Computed surface energy, electron affinity and ionisation energy for a set of films with (010) faces

In what follows, 15 films with (010) faces are compared by their surface energy, electron affinity and ionisation energy, all calculated with r2SCAN in VASP 6.6.1.

```
crystal             crystal structure    film  surface energy (J/m²)  electron affinity (eV)  ionisation energy (eV)
CsO(010)                         Immm  12.7 Å                   0.21                     0.7                    2.36
TlAgTe(010)                      Pnma   4.8 Å                   0.26                     3.2                    3.90
SrSnS2(010)                    P2_1/c   5.8 Å                   0.28                     1.9                    4.03
Al2AsN(010)                        Cm   5.4 Å                   0.69                     3.4                    4.89
Cd2Pb3Se5(010)                   C2/m   6.0 Å                   0.17                     3.4                    4.89
Al3Ga3Sb2As3P(010)                 Cm  18.4 Å                   0.67                     4.1                    5.15
MgZnO2(010)                    Pmc2_1  22.4 Å                   1.45                     3.0                    5.16
GaIn2AsP2(010)                   Imm2  12.3 Å                   0.75                     3.9                    5.17
AlIn2As2P(010)                   Imm2   6.2 Å                   0.69                     4.4                    5.25
Cd4TeSeS2(010)                     Cm   6.4 Å                   0.33                     3.8                    5.96
Nb2O5(010)                       Pmmn  19.3 Å                   0.79                     4.4                    6.08
Ge2SnN4(010)                   P2_1/m   6.4 Å                   1.88                     5.3                    6.21
MgCd2S3(010)                     Imm2  12.2 Å                   0.48                     4.0                    6.54
Li2TiO3(010)                     C2/c  12.8 Å                   2.29                     4.3                    6.61
TiGeO4(010)                      Cmmm   6.4 Å                   0.89                     6.0                    8.22
```

A higher surface energy is, for the most part, accompanied by a higher ionisation energy. Against this tendency, MgZnO2(010) has a higher surface energy than MgCd2S3(010) (1.45 J/m² against 0.48 J/m²) but a lower ionisation energy (5.16 eV against 6.54 eV). With 2.29 J/m², Li2TiO3(010) has the highest surface energy in the table, and Cd2Pb3Se5(010) has the lowest, at 0.17 J/m². For the 3 crystals that contain cadmium, the surface energy averages 0.33 J/m², whereas the other crystals average 0.90 J/m².